The table below lists the density and mean nearest-neighbour distance of 13 crystals of four elements, calculated with PET-OMat-S in UPET. The mean atomic mass follows from the chemical formula, so it does not depend on the calculations.

| crystal | structure | mean atomic mass (u) | density (g/cm³) | mean nearest-neighbour distance (Å) |
|---|---|---|---|---|
| CuAuPt4Sn2 | Amm2 | 159.78 | 15.776 | 2.7804 |
| CeMgBiSb | P4/nmm | 123.79 | 7.258 | 3.1367 |
| CuAg4AuSn4 | Pm | 116.68 | 8.814 | 2.8131 |
| Fe2NiPdPt2 | Cm | 111.16 | 14.145 | 2.6146 |
| MnInNiAu | P4_2/mmc | 106.36 | 11.040 | 2.8115 |
| Zr3Hf3C2N2 | Pm | 86.12 | 9.661 | 2.2652 |
| MgZnTeSe | R3m | 74.06 | 4.326 | 2.5651 |
| Mg4SnTeSe4 | R3m | 65.94 | 4.688 | 2.8089 |
| Hf2WSiO8 | R3m | 58.07 | 3.648 | 1.8077 |
| La2NiSiS6 | P4/mmm | 55.70 | 4.794 | 2.4584 |
| Sc6In2CN | Fm-3m | 52.54 | 4.747 | 2.4396 |
| Sr2VSbO6 | Pm | 44.39 | 4.555 | 2.0187 |
| Al2Ga3InN6 | P31m | 38.50 | 5.344 | 1.9472 |

- In general, a larger mean nearest-neighbour distance goes with a higher mean atomic mass, although the trend is not strict.
- The trend does not hold for CuAg4AuSn4 and CuAuPt4Sn2. Although the mean nearest-neighbour distance of CuAg4AuSn4 is larger, at 2.8131 Å compared with 2.7804 Å, its mean atomic mass is lower: 116.68 u against 159.78 u.
- The mean nearest-neighbour distance ranges from 1.8077 Å for Hf2WSiO8 to 3.1367 Å for CeMgBiSb.